The following table contains mean nearest-neighbour distance, density of states near the Fermi level and work function for 7 films with (101) faces. The values were calculated with the unnamed plane-wave code at the PBEsol level.

```
crystal         crystal structure                     film  mean nearest-neighbour distance (Å)  DOS within 0.2 eV of the Fermi level (states/eV per atom)  work function (eV)
Mn2Fe3Ni5(101)                  –  10 Å, Mn at the surface                                 2.44                                                      0.832                 4.9
WGe2(101)                  I4/mmm                   12.3 Å                                 2.64                                                      0.404                 4.8
TlNi2S2(101)                    –    7 Å, S at the surface                                 2.29                                                      0.957                 4.8
KFe2As2(101)               I4/mmm                    3.6 Å                                 2.50                                                      0.621                 4.4
Ta2Nb6Ru(101)                   –   9 Å, Ta at the surface                                 2.65                                                      1.011                 3.9
Hf3Si2(101)                     –   8 Å, Hf at the surface                                 2.60                                                      0.810                 3.8
MgTi3Pd2(101)                   –  12 Å, Mg at the surface                                 2.68                                                      0.876                 3.3
```

The largest work function in the table is found for Mn2Fe3Ni5(101) (4.9 eV), the smallest for MgTi3Pd2(101) (3.3 eV). The work function is mostly smaller where the mean nearest-neighbour distance is larger. An exception is formed by WGe2(101) and KFe2As2(101): the mean nearest-neighbour distance of WGe2(101) (2.64 Å) is larger than that of KFe2As2(101) (2.50 Å), yet its work function (4.8 eV) is larger than that of KFe2As2(101) (4.4 eV).